Computed band gaps across crystals of space group Cmc2_1

The table lists the band gaps of 15 crystals of space group Cmc2_1, calculated with r2SCAN in GPAW. The mean atomic mass column follows directly from each formula and was not calculated.

| crystal | mean atomic mass (u) | band gap (eV) |
|---|---|---|
| Cd2HgTe3 | 134.70 | 0.671 |
| HfGeTe4 | 126.92 | 0.614 |
| Pd3PtSi2Ge2 | 89.47 | 0.000 |
| MoSbP | 82.89 | 0.000 |
| Cd3SeS2 | 80.05 | 1.411 |
| Hf3N2O3 | 76.44 | 3.745 |
| Na2Se3 | 56.58 | 0.825 |
| MgCd3O4 | 53.19 | 0.851 |
| AuSi2N3 | 49.19 | 2.087 |
| Zn2CdO3 | 48.53 | 0.652 |
| Sr2Nb2O7 | 43.00 | 3.197 |
| Si3Ge2C | 40.25 | 1.076 |
| CuSi2N3 | 26.96 | 3.028 |
| Al4CO4 | 20.44 | 4.381 |
| B2O3 | 13.92 | 9.339 |

The band gap and the mean atomic mass broadly run in opposite directions: crystals with a larger band gap generally have a lower mean atomic mass. For Cd3SeS2 and Zn2CdO3 the order is different: Cd3SeS2 has the larger band gap (1.411 eV versus 0.652 eV), while its mean atomic mass (80.05 u) is higher than that of Zn2CdO3 (48.53 u). Crystals that contain oxygen (6 in the table) average 3.694 eV in band gap, and the rest 1.079 eV.